### Defect formation energy and maximum shift of a host atom for a set of point defects in crystals that contain aluminium

The defect formation energy and maximum shift of a host atom in the following table were computed in VASP with PBEsol, for 9 point defects in crystals that contain aluminium.

<table>
<tr><th>crystal</th><th>crystal structure</th><th>defect</th><th>defect formation energy (eV)</th><th>max. shift of a host atom (Å)</th></tr>
<tr><td>AlCuO2</td><td>P6_3/mmc</td><td>Cu-on-Al antisite, cell of 32 atoms</td><td>6.5</td><td>0.08</td></tr>
<tr><td>Al2GaN3</td><td>P3m1</td><td>N vacancy (site 3 of 6), cell of 47 atoms</td><td>5.4</td><td>0.14</td></tr>
<tr><td>AlGa2P3</td><td>I-4m2</td><td>P vacancy (next to 2 Al and 2 Ga), cell of 29 atoms</td><td>3.8</td><td>0.36</td></tr>
<tr><td>AlGa2PN2</td><td>Cm</td><td>P-on-Al antisite (3-fold site), cell of 24 atoms</td><td>2.8</td><td>1.18</td></tr>
<tr><td>Al2Ga3InN6</td><td>P3m1</td><td>Li interstitial, cell of 37 atoms</td><td>1.5</td><td>0.13</td></tr>
<tr><td>AlRu</td><td>R-3m</td><td>Ru-on-Al antisite, +1% biaxial strain in the (111) plane, cell of 32 atoms</td><td>1.1</td><td>0.02</td></tr>
<tr><td>Nb3Al</td><td>Pm-3n</td><td>Nb-on-Al antisite, cell of 32 atoms</td><td>0.6</td><td>0.03</td></tr>
<tr><td>MgAl3</td><td>Cmmm</td><td>Al-on-Mg antisite, cell of 32 atoms</td><td>0.0</td><td>0.03</td></tr>
<tr><td>AlGa2As2P</td><td>I-4m2</td><td>Al-on-Ga antisite, cell of 30 atoms</td><td>-0.3</td><td>0.01</td></tr>
</table>

The smallest maximum shift of a host atom belongs to the Al-on-Ga antisite in AlGa2As2P, at 0.01 Å. The largest belongs to the P-on-Al antisite in AlGa2PN2, at 1.18 Å. There is a general tendency for the maximum shift of a host atom and the defect formation energy to rise together, though not in every case. The P-on-Al antisite in AlGa2PN2 and the Cu-on-Al antisite in AlCuO2 go against this. The maximum shift of a host atom of the P-on-Al antisite in AlGa2PN2 is larger (1.18 Å against 0.08 Å), but its defect formation energy is lower than that of the Cu-on-Al antisite in AlCuO2 (2.8 eV against 6.5 eV). Taking the 3 crystals that contain phosphorus on their own, their maximum shift of a host atom averages 0.52 Å, against 0.07 Å for the rest.

These are neutral defects, and the energies count atoms as exchanged with the pure elements.